**Degree of spin polarisation near the Fermi level, minimum optical phonon frequency and maximum zone-centre phonon frequency without LO shift in a set of crystals of space group P6/mmm**

This table collects PBEsol results for the degree of spin polarisation near the Fermi level, minimum optical phonon frequency and maximum zone-centre phonon frequency without LO shift of 8 crystals of space group P6/mmm. I performed the calculations with the unnamed plane-wave code.

| crystal | degree of spin polarisation (%) | min. optical phonon at Γ (cm⁻¹) | max. phonon at Γ, no LO shift (cm⁻¹) |
|---|---|---|---|
| ZnCo | 38 | 29 | 314 |
| Mn3ZnGe2 | 6 | 32 | 336 |
| Mn3CdGe2 | 37 | 35 | 334 |
| ThNi5 | 24 | 65 | 321 |
| TiGa2 | 26 | 68 | 237 |
| Mn3Ge2Pb | 24 | 77 | 313 |
| Mn3Ge2Sn | 14 | 96 | 317 |
| GaCo3Ge2 | 40 | 126 | 347 |

I find no clear relation between the degree of spin polarisation near the Fermi level and the maximum zone-centre phonon frequency without LO shift in this set. I find the highest degree of spin polarisation near the Fermi level for GaCo3Ge2 and the lowest for Mn3ZnGe2, at 40 % and 6 % respectively. Among the crystals, 4 contain manganese. Their mean degree of spin polarisation near the Fermi level is 20 %, compared with 32 % for the others.